Calculations with PBE, carried out in the unnamed code, provide the change in volume per atom, substitution energy and maximum gap near the Fermi level of the 6 boron-doped crystals listed below.

<table>
<tr><th>crystal</th><th>crystal structure</th><th>defect</th><th>change in volume (%)</th><th>substitution energy (eV)</th><th>max. gap near the Fermi level (eV)</th></tr>
<tr><td>SiGeO4</td><td>Cmmm</td><td>B-doped, cell of 48 atoms</td><td>0.925</td><td>5.0</td><td>2.65</td></tr>
<tr><td>Si5GeN8</td><td>I-4</td><td>B-doped, cell of 56 atoms</td><td>−1.191</td><td>2.9</td><td>3.55</td></tr>
<tr><td>Ge3C5</td><td>P-43m</td><td>B-doped, cell of 64 atoms</td><td>−1.647</td><td>−0.1</td><td>1.17</td></tr>
<tr><td>MgHfSi2O7</td><td>C2</td><td>B-doped, cell of 33 atoms</td><td>−1.869</td><td>3.9</td><td>4.37</td></tr>
<tr><td>Si3Se2O4</td><td>C2</td><td>B-doped, cell of 27 atoms</td><td>−1.975</td><td>1.9</td><td>2.41</td></tr>
<tr><td>SiO2</td><td>P1</td><td>B-doped, cell of 24 atoms</td><td>−6.059</td><td>4.0</td><td>5.32</td></tr>
</table>

A tendency is apparent: where the maximum gap near the Fermi level is larger, the substitution energy is usually higher as well. This does not hold for B-doped MgHfSi2O7 and B-doped SiGeO4. The maximum gap near the Fermi level is 4.37 eV for B-doped MgHfSi2O7 and 2.65 eV for B-doped SiGeO4, whereas the substitution energy is 3.9 eV for B-doped MgHfSi2O7 and 5.0 eV for B-doped SiGeO4, so that the substitution energy of B-doped MgHfSi2O7 is lower. Separating the 3 crystals that contain germanium from the rest gives mean maximum gaps near the Fermi level of 2.46 eV and 4.03 eV, respectively. Of the crystals in the table, B-doped SiO2 has the largest maximum gap near the Fermi level, at 5.32 eV, and B-doped Ge3C5 has the smallest, at 1.17 eV. All defects considered are neutral. Their energies are given for atoms exchanged with the pure elements.